Crystals of the CsCl type: Fermi velocity and density of states near the Fermi level

The following table collects the calculated Fermi velocity and density of states near the Fermi level of 8 crystals of the CsCl type. The calculations were carried out in Elk at the WC level. Structural relaxation preceded the calculations and was carried out with PBE. The column of mean atomic masses does not derive from the calculations. It follows from the composition given by the formula.

| crystal | mean Fermi velocity (×10⁵ m/s) | DOS within 0.2 eV of the Fermi level (states/eV per atom) | mean atomic mass (u) |
|---|---|---|---|
| TiCo | 3.20 | 1.01 | 53.40 |
| AlRu | 5.39 | 0.81 | 64.03 |
| GaCo | 2.64 | 0.64 | 64.33 |
| InCu | 10.90 | 0.40 | 89.18 |
| LiAu | 11.10 | 0.24 | 101.95 |
| InAg | 12.03 | 0.39 | 111.34 |
| InAu | 10.64 | 0.44 | 155.89 |
| PbTe | 6.11 | 0.61 | 167.40 |

A higher Fermi velocity goes, as a rule, with a lower density of states near the Fermi level. An exception is TiCo compared with GaCo. Although TiCo has the higher Fermi velocity, 3.20 ×10⁵ m/s against 2.64 ×10⁵ m/s, its density of states near the Fermi level of 1.01 states/eV per atom is higher than the 0.64 states/eV per atom of GaCo. Of all crystals listed, InAg has the highest Fermi velocity (12.03 ×10⁵ m/s) and GaCo the lowest (2.64 ×10⁵ m/s).